# Table of ionisation energy and minimum direct gap for films with (10-10) faces

The table lists the ionisation energy and minimum direct gap of 14 films with (10-10) faces, calculated with PBEsol in GPAW.

```
crystal            crystal structure              film  ionisation energy (eV)  minimum direct gap (eV)
ZnTe(10-10)                   P6_3mc             5.0 Å                   4.242                      0.2
ScInN2(10-10)                   R-3m             3.7 Å                   4.431                      0.4
Ge(10-10)                   P6_3/mmc  13.8 Å, H-capped                   4.158                      0.5
SiGe(10-10)                 wurtzite  13.6 Å, H-capped                   4.306                      0.6
AlIn5N6(10-10)                  P31m            10.4 Å                   5.413                      0.6
PbSnS2(10-10)                   R-3m             4.8 Å                   4.962                      0.9
HgSe(10-10)                   P3_121             9.8 Å                   5.626                      1.1
AlP(10-10)                  wurtzite            13.4 Å                   5.702                      1.8
Sc2Al3InN6(10-10)               P31m             9.8 Å                   4.391                      2.1
SiC(10-10)                    P6_3mc  10.7 Å, H-capped                   4.974                      2.5
MgTe(10-10)                 wurtzite             7.9 Å                   5.909                      2.5
AlN(10-10)                  wurtzite            10.8 Å                   5.723                      2.8
CsCdBr3(10-10)              P6_3/mmc            19.8 Å                   5.731                      3.0
AlF3(10-10)                     R-3c             5.7 Å                   9.875                      6.0
```

The ionisation energy ranges from 4.158 eV for Ge(10-10) up to 9.875 eV for AlF3(10-10). In general, where the minimum direct gap is larger, the ionisation energy is higher too. Compare Sc2Al3InN6(10-10) and AlIn5N6(10-10). The minimum direct gap of Sc2Al3InN6(10-10) is larger, 2.1 eV against 0.6 eV, yet its ionisation energy of 4.391 eV is lower than the 5.413 eV of AlIn5N6(10-10). The pair of SiC(10-10) and AlP(10-10) likewise runs against the trend. Although SiC(10-10) has a larger minimum direct gap (2.5 eV, against 1.8 eV), its ionisation energy is lower, at 4.974 eV compared with 5.702 eV for AlP(10-10). Averaged over the 5 crystals that contain aluminium, the ionisation energy is 6.221 eV. The other crystals average 4.927 eV.